16 crystals of space group P3m1 that contain selenium listed. Their band gap, lattice parameter a and density were calculated with LDA, run in GPAW 26.7.0.

\begin{tabular}{lrrr}
\hline
crystal & band gap (eV) & a (Å) & density (g/cm³) \\
\hline
W3MoSe6S2 & 0.51 & 3.215 & 8.713 \\
W3MoSe7S & 0.71 & 3.231 & 8.908 \\
CuBSe2 & 0.00 & 3.547 & 5.815 \\
SnPbSeC & 0.00 & 3.631 & 7.278 \\
Hf2TeSeS2 & 0.00 & 3.636 & 7.561 \\
ScAlSe3 & 1.13 & 3.796 & 4.417 \\
Zn2SeS & 1.47 & 3.828 & 5.040 \\
Al3GaTe2Se2 & 0.63 & 3.867 & 4.412 \\
MgZn2SeS2 & 1.78 & 3.869 & 4.007 \\
ZnHgSeS & 0.00 & 3.964 & 6.843 \\
ZnCdSe2 & 0.62 & 4.065 & 5.774 \\
Cd2SeS & 0.52 & 4.151 & 5.507 \\
ZnCdTeSe & 0.00 & 4.198 & 5.953 \\
Hg2SeS & 0.00 & 4.204 & 8.078 \\
MgCdSe2 & 1.27 & 4.208 & 4.680 \\
Hg6Te2SeS3 & 0.00 & 4.284 & 8.082 \\
\hline
\end{tabular}

Sorting by lattice parameter a says little about density here. Group trend for lattice parameter a: Zn2SeS 3.828 Å, Cd2SeS 4.151 Å, Hg2SeS 4.204 Å. It rises at every step.